### Notes on volume per atom and bulk modulus of crystals of space group P-43m

For 10 crystals of space group P-43m I calculated the volume per atom and bulk modulus with AM05, using SIESTA. The results are in the table.

| crystal | volume per atom (Å³) | bulk modulus (GPa) |
|---|---|---|
| Na2Cd3Te4 | 33.65 | 30 |
| NbCu3S4 | 20.51 | 42 |
| Cu3AgBr4 | 24.37 | 42 |
| In4Sb3P | 32.88 | 45 |
| Mg3ZnSe4 | 25.74 | 51 |
| GaIn3As4 | 27.28 | 58 |
| ZnCd3Se4 | 26.66 | 58 |
| AlB3P4 | 13.88 | 135 |
| GaB3P4 | 13.72 | 138 |
| Zn3CdO4 | 12.75 | 159 |

As a rule in this table, a larger volume per atom goes together with a lower bulk modulus. I note GaIn3As4 against NbCu3S4 as an exception: the volume per atom is 27.28 Å³ vs. 20.51 Å³, so the volume per atom of GaIn3As4 is larger, while its bulk modulus, 58 GPa, is higher than the 42 GPa I get for NbCu3S4.

ZnCd3Se4 and Cu3AgBr4 also go against the trend: ZnCd3Se4 has the larger volume per atom (26.66 Å³ against 24.37 Å³), yet its bulk modulus is higher, 58 GPa against 42 GPa for Cu3AgBr4. The volume per atom ranges from 12.75 Å³ for Zn3CdO4 to 33.65 Å³ for Na2Cd3Te4.